Table of band gap, density of states near the Fermi level and density for crystals that contain magnesium

The table lists the band gap, density of states near the Fermi level and density of 6 crystals that contain magnesium, as calculated with PBE in Quantum ESPRESSO.

\begin{tabular}{lrrr}
\hline
crystal & band gap (eV) & DOS within 0.2 eV of the Fermi level (states/eV per atom) & density (g/cm³) \\
\hline
Mg2Sn (antifluorite) & 0.00 & 0.1 & 3.52 \\
Mg2SnPCl3 (P4/mmm) & 0.00 & 0.1 & 3.03 \\
CaMgTa2N4 (I-4m2) & 0.00 & 0.3 & 8.96 \\
MgHg2 (I4/mmm) & 0.00 & 0.3 & 10.34 \\
MgCd3 (R-3m) & 0.00 & 0.3 & 6.72 \\
MgTa2PbN4 (I-4m2) & 0.00 & 0.4 & 11.16 \\
\hline
\end{tabular}

Of all crystals listed, MgTa2PbN4 has the highest density (11.16 g/cm³), while Mg2SnPCl3 has the lowest (3.03 g/cm³). The density broadly follows the density of states near the Fermi level: where the density of states near the Fermi level is higher, the density is mostly higher too. Band gaps calculated with PBE are usually smaller than measured ones.